For this comparison I took 21 films that contain silicon and calculated their ionisation energy and minimum direct gap with WC, using SIESTA. The geometries were relaxed beforehand, using PBEsol.

| crystal | crystal structure | film | ionisation energy (eV) | minimum direct gap (eV) |
|---|---|---|---|---|
| SiO2(0001) | P3_221 | 9.1 Å | 8.43 | 3.82 |
| SiGeO4(110) | C222_1 | 15.0 Å | 8.27 | 4.01 |
| ZnSiO3(001) | C2/m | 5.5 Å | 7.07 | 2.71 |
| Sc2Si2O7(110) | C2/m | 5.1 Å | 6.88 | 3.71 |
| SiGe2F(001) | – | 10 Å, H-capped, F at the surface | 6.81 | 0.64 |
| MgSiO3(100) | C2/m | 15.5 Å | 6.55 | 3.20 |
| SiGeN2O(001) | P2_1 | 19.2 Å | 6.43 | 3.06 |
| Li4SiGeO6(010) | Cm | 14.2 Å | 5.96 | 4.26 |
| LiSiNO(100) | Pca2_1 | 5.2 Å | 5.92 | 3.55 |
| SiGe2Cl(001) | – | 10 Å, H-capped, Cl at the surface | 5.57 | 0.72 |
| MgSiAs2(110) | I-42d | 12.6 Å | 5.17 | 0.99 |
| SiC(110) | zinc blende | 10.8 Å, H-capped | 5.10 | 1.83 |
| Si5C(100) | Imm2 | 3.5 Å | 5.08 | 1.37 |
| CdSiN2(11-20) | R3m | 9.4 Å | 4.91 | 0.42 |
| Si4GeSn(010) | Cm | 8.0 Å, H-capped | 4.65 | 1.15 |
| SiGe2Sn(11-20) | R3m | 6.2 Å, H-capped | 4.65 | 1.51 |
| Si3Sn(11-20) | R3m | 8.1 Å, H-capped | 4.60 | 1.10 |
| Si5Ge(010) | Imm2 | 11.6 Å, H-capped | 4.53 | 0.87 |
| Si2Ge3Sn(11-20) | P3m1 | 8.1 Å, H-capped | 4.50 | 1.23 |
| SiGe2H(001) | – | 10 Å, H-capped, H at the surface | 4.50 | 0.93 |
| TiPdSi(110) | half-Heusler | 4.1 Å | 4.06 | 0.34 |

- Crystals with a larger minimum direct gap mostly turn out to have a higher ionisation energy as well.
- The tendency does not hold for SiGe2Sn(11-20) compared with SiGe2F(001). Although the minimum direct gap of SiGe2Sn(11-20) is larger (1.51 eV against 0.64 eV), its ionisation energy, 4.65 eV, is lower than the 6.81 eV of SiGe2F(001).
- A second exception involves Si2Ge3Sn(11-20) and SiGe2Cl(001): Si2Ge3Sn(11-20) has the larger minimum direct gap (1.23 eV against 0.72 eV), yet its ionisation energy of 4.50 eV is lower than the 5.57 eV of SiGe2Cl(001).
- Splitting the table in two, I get a mean ionisation energy of 6.94 eV for the 8 crystals that contain oxygen and of 4.93 eV for the rest.